**Calculated density, volume per atom and formation energy of crystals of four elements**

We calculated the density, volume per atom and formation energy for 9 crystals of four elements with rVV10 in the unnamed plane-wave code. The results are given in the table. Unlike the other columns, the mean atomic mass was not calculated but taken from the chemical formula.

```
crystal             density (g/cm³)  volume per atom (Å³)  formation energy (eV/atom)  mean atomic mass (u)
AlB3P2N2 (Pmm2)                2.26                13.727                       0.040                 18.67
MoSnSe3S (P3m1)                5.79                23.124                      -0.276                 80.61
MgCd3Sn2Se6 (P4mm)             5.19                28.602                      -0.318                 89.40
Al4Ga2Sb3N3 (P3m1)             4.90                18.499                      -0.354                 54.56
In3GeSbSe7 (P3m1)              5.71                26.461                      -0.387                 90.97
VMo3Te5S3 (Pm)                 6.37                23.321                      -0.420                 89.41
Hf3WTe3Se5 (P3m1)              7.82                26.482                      -0.710                124.75
HfPdPbO4 (I4mm)                9.21                14.330                      -1.689                 79.44
RbKAl2F8 (Cmmm)                3.37                13.585                      -3.514                 27.54
```

Of all entries, MgCd3Sn2Se6 had the largest volume per atom (28.602 Å³) and RbKAl2F8 the smallest volume per atom (13.585 Å³). When the crystals were compared by mean atomic mass and by volume per atom, a higher mean atomic mass was mostly matched by a larger volume per atom. This did not hold for In3GeSbSe7 and MgCd3Sn2Se6. Although the mean atomic mass was higher for In3GeSbSe7 (90.97 u) than for MgCd3Sn2Se6 (89.40 u), the volume per atom of In3GeSbSe7 (26.461 Å³) was smaller than that of MgCd3Sn2Se6 (28.602 Å³). A useful comparison was that of MoSnSe3S with HfPdPbO4. Their mean atomic masses of 80.61 u and 79.44 u were almost equal, while their volumes per atom of 23.124 Å³ and 14.330 Å³ were not. The 4 crystals that contain selenium had a mean volume per atom of 26.167 Å³, against 16.692 Å³ for the rest.